### Crystals that contain boron, calculated density and minimum optical phonon frequency

The density and minimum optical phonon frequency of 21 crystals that contain boron were calculated with r2SCAN in the unnamed plane-wave code and are listed below.

| crystal | density (g/cm³) | min. optical phonon at Γ (cm⁻¹) |
|---|---|---|
| GaBP2 (P3m1) | 3.75 | 74.67 |
| GaBP2 (P-4m2) | 3.78 | 180.00 |
| TiNbB (P3m1) | 5.79 | 223.84 |
| LiAgB2Te4 (I-4) | 5.63 | 46.33 |
| CoB (Cmcm) | 7.60 | 193.24 |
| Al3B2AsP4 (R3m) | 2.87 | 67.77 |
| AlB2Sb2As (P3m1) | 5.12 | 74.22 |
| Ga3B2As5 (R3m) | 5.28 | 51.82 |
| LaAg3B2 (P6/mmm) | 8.35 | 85.70 |
| Ga3InBAs5 (R3m) | 5.34 | 39.59 |
| InB3As4 (P-43m) | 5.41 | 85.24 |
| InBP2 (P-4m2) | 4.36 | 128.94 |
| MgSnB2O6 (R-3) | 4.51 | 218.03 |
| In3BN4 (P3m1) | 6.42 | -317.04 |
| ThB6 (Pm-3m) | 7.11 | 180.39 |
| LiAgB2Se4 (I-4) | 5.08 | 57.77 |
| SrB6 (Pm-3m) | 3.45 | 168.11 |
| Zr2BC (P-3m1) | 6.15 | 209.08 |
| YB6 (Pm-3m) | 3.74 | 117.98 |
| InBO3 (R-3c) | 5.49 | 154.84 |
| Al5B3N8 (Pm) | 3.34 | 128.27 |

Sorting by minimum optical phonon frequency gives no clear order in the density. Negative entries in the phonon table denote imaginary frequencies. Their presence shows that the structure is not stable in this form.